# Calculated elastic constant C11, elastic constant C12 and minimum optical phonon frequency for crystals that contain nitrogen

Here we turn to 11 crystals that contain nitrogen. Their elastic constant C11, elastic constant C12 and minimum optical phonon frequency, as calculated with PET-OMat-S in UPET, are listed in the table that follows.

| crystal | structure | C11 (GPa) | C12 (GPa) | min. optical phonon at Γ (cm⁻¹) |
|---|---|---|---|---|
| V5W2N7 | P-6m2 | 646 | 181 | 69 |
| Ta4WCN4 | P3m1 | 600 | 187 | 72 |
| Ta2NbCN2 | P-6m2 | 558 | 166 | 115 |
| Zr5C2N3 | R-3m | 420 | 129 | 97 |
| HfRuN2 | P4/mmm | 416 | 243 | -128 |
| NbMoN2 | R-3m | 335 | 296 | -242 |
| YSc2InN4 | I-4m2 | 294 | 97 | 117 |
| VMoN2 | P3m1 | 257 | 195 | 119 |
| Zr4In2CN | P-3m1 | 211 | 76 | 57 |
| Ca6SnBiN2 | Fm-3m | 105 | 31 | 79 |
| BaNa2NCl | P4/mmm | 60 | 17 | -28 |

Setting the elastic constant C12 beside the minimum optical phonon frequency, we see no recognizable trend in the values of this table. In the table, VMoN2 has the highest minimum optical phonon frequency and NbMoN2 the lowest, with values of 119 cm⁻¹ and -242 cm⁻¹ respectively. A negative phonon frequency in this table is the conventional way of writing an imaginary one, so its presence indicates that the structure, as given, is not stable.